### Table of density of states near the Fermi level and degree of spin polarisation near the Fermi level for crystals of space group F-43m

For 9 crystals of space group F-43m I give here the density of states near the Fermi level and degree of spin polarisation near the Fermi level. The values come from my own calculations with WC, run in FLEUR. Before these calculations I relaxed the crystal structures with a different method, PBEsol. Of the quantities listed, only the mean atomic mass is not a calculated value, because it is given by the formula.

```
crystal   DOS within 0.2 eV of the Fermi level (states/eV per atom)  degree of spin polarisation (%)  mean atomic mass (u)
Fe2CoGe                                                         0.5                             35.6                  60.8
MnCoRuSi                                                        0.5                             98.7                  60.8
GdInPt4                                                         0.6                              1.4                 175.4
CoCuAgSn                                                        0.7                             28.7                  87.3
GdMgIr4                                                         0.9                              7.3                 158.4
AlCoNiRu                                                        1.0                             21.7                  61.4
GdMgFe4                                                         1.2                             24.1                  67.5
AlNiRhRu                                                        1.3                              1.6                  72.4
Co4WMo                                                          1.7                              8.1                  85.9
```

Of the crystals listed, MnCoRuSi has the highest degree of spin polarisation near the Fermi level, 98.7 %, and GdInPt4 the lowest, 1.4 %. I see a general tendency for the mean atomic mass to be lower in crystals whose degree of spin polarisation near the Fermi level is higher.

Compare CoCuAgSn and AlCoNiRu. Although the degree of spin polarisation near the Fermi level of CoCuAgSn (28.7 %) is higher than that of AlCoNiRu (21.7 %), the mean atomic mass of CoCuAgSn (87.3 u) is higher than that of AlCoNiRu (61.4 u). I compared the 5 crystals that contain cobalt with the remainder. Their mean degree of spin polarisation near the Fermi level is 38.6 %, that of the others 8.6 %.